In the following table I have gathered the band gaps of 13 crystals that contain barium, which were obtained from RPBE calculations carried out in Quantum ESPRESSO. For the structures, I used geometries that had been relaxed earlier with PBEsol. Unlike the other columns, the mean atomic mass was not calculated but taken from the formula of each crystal.

```
crystal	band gap (eV)	mean atomic mass (u)
BaTiB2O6 (R-3)	2.595	30
BaSrF4 (P4/nmm)	7.169	50
Ba2ZrTiO6 (Fm-3m)	2.470	51
Ba2ZrTiO6 (P4/mmm)	1.917	51
Ba2TiSnO6 (P4/mmm)	1.932	54
BaSrMnWO6 (F-43m)	0.000	56
Ba2ScTaO6 (P4/mmm)	3.005	60
Ba2HfTiO6 (Fm-3m)	2.581	60
Ba2MnWO6 (Fm-3m)	0.256	61
BaSi2 (I4_1/amd)	0.000	64
BaS2 (Cmcm)	1.247	67
BaSiGe (I4_1md)	0.000	79
Ba2ZrSnSe6 (P4/mmm)	0.000	96
```

The crystals BaSrF4 and Ba2ZrTiO6 (P4/mmm) show that a similar mean atomic mass does not mean a similar band gap, since their mean atomic mass values are 50 u and 51 u but their band gap values are 7.169 eV and 1.917 eV. Crystals with a higher mean atomic mass tend to have a smaller band gap, although this is a general tendency and not a strict rule. Not all crystals fit this pattern, as the case of Ba2ScTaO6 and Ba2ZrTiO6 (P4/mmm) shows: the mean atomic mass of Ba2ScTaO6 is higher (60 u against 51 u), while its band gap is larger (3.005 eV against 1.917 eV). The crystals BaS2 and BaSrMnWO6 break the pattern as well, since BaS2 combines the higher mean atomic mass of the two (67 u vs. 56 u) with a larger band gap (1.247 eV vs. 0.000 eV).